# Calculated mean nearest-neighbour distance and lattice parameter c of crystals with the hcp structure

Calculated values of mean nearest-neighbour distance and lattice parameter c are reported here for 17 crystals with the hcp structure. All calculations used optB88-vdW as implemented in VASP 6.6.1.

\begin{tabular}{lrr}
\hline
crystal & mean nearest-neighbour distance (Å) & c (Å) \\
\hline
Co & 2.464 & 4.006 \\
Tc & 2.711 & 4.391 \\
Re & 2.758 & 4.484 \\
Ti & 2.857 & 4.615 \\
Pd & 2.762 & 4.641 \\
Ag & 2.902 & 4.828 \\
Al & 2.828 & 4.875 \\
Mo & 2.758 & 4.891 \\
Li & 3.041 & 4.983 \\
Sc & 3.177 & 5.090 \\
Ta & 2.891 & 5.148 \\
Zr & 3.178 & 5.159 \\
Nb & 2.872 & 5.258 \\
Sb & 3.341 & 5.348 \\
Lu & 3.355 & 5.382 \\
Sn & 3.359 & 5.401 \\
La & 3.719 & 6.060 \\
\hline
\end{tabular}

Where the lattice parameter c is larger, the mean nearest-neighbour distance is usually larger too. Compared with Ti, Mo has a larger lattice parameter c (4.891 Å against 4.615 Å) but a smaller mean nearest-neighbour distance (2.758 Å against 2.857 Å), contrary to the tendency. The largest mean nearest-neighbour distance in the table belongs to La (3.719 Å), the smallest to Co (2.464 Å).